Here you find 9 films with (110) faces. For each of them, the work function and density of states near the Fermi level were calculated with PW91 in Quantum ESPRESSO 7.5, and the table shows the results. Note the two steps: the structures were relaxed with PBE, and the properties were calculated afterwards with a different method.

<table>
<tr><th>crystal</th><th>crystal structure</th><th>film</th><th>work function (eV)</th><th>DOS within 0.2 eV of the Fermi level (states/eV per atom)</th></tr>
<tr><td>TiTa(110)</td><td>CsCl type</td><td>11.6 Å</td><td>4.562</td><td>1.826</td></tr>
<tr><td>AlAgRhRu(110)</td><td>F-43m</td><td>8.7 Å</td><td>4.699</td><td>1.441</td></tr>
<tr><td>Ta(110)</td><td>bcc</td><td>21.1 Å</td><td>4.760</td><td>1.337</td></tr>
<tr><td>Nb3W(110)</td><td>Fm-3m</td><td>9.2 Å</td><td>4.529</td><td>1.071</td></tr>
<tr><td>Zr3Te2S(110)</td><td>–</td><td>8 Å, Te at the surface</td><td>3.943</td><td>0.845</td></tr>
<tr><td>ZrS(110)</td><td>–</td><td>8 Å, S at the surface</td><td>3.046</td><td>0.562</td></tr>
<tr><td>InP(110)</td><td>–</td><td>10 Å, In at the surface</td><td>4.665</td><td>0.519</td></tr>
<tr><td>MgPb(110)</td><td>P4/mmm</td><td>15.7 Å</td><td>3.818</td><td>0.483</td></tr>
<tr><td>HfN(110)</td><td>rock salt</td><td>9.6 Å</td><td>3.675</td><td>0.438</td></tr>
</table>

Crystals with a larger work function tend to have a higher density of states near the Fermi level as well. Ta(110) and TiTa(110) go against this tendency. The work function is 4.760 eV for Ta(110) and 4.562 eV for TiTa(110), so it is larger for Ta(110), but the density of states near the Fermi level of Ta(110) is lower: 1.337 states/eV per atom compared with 1.826 states/eV per atom.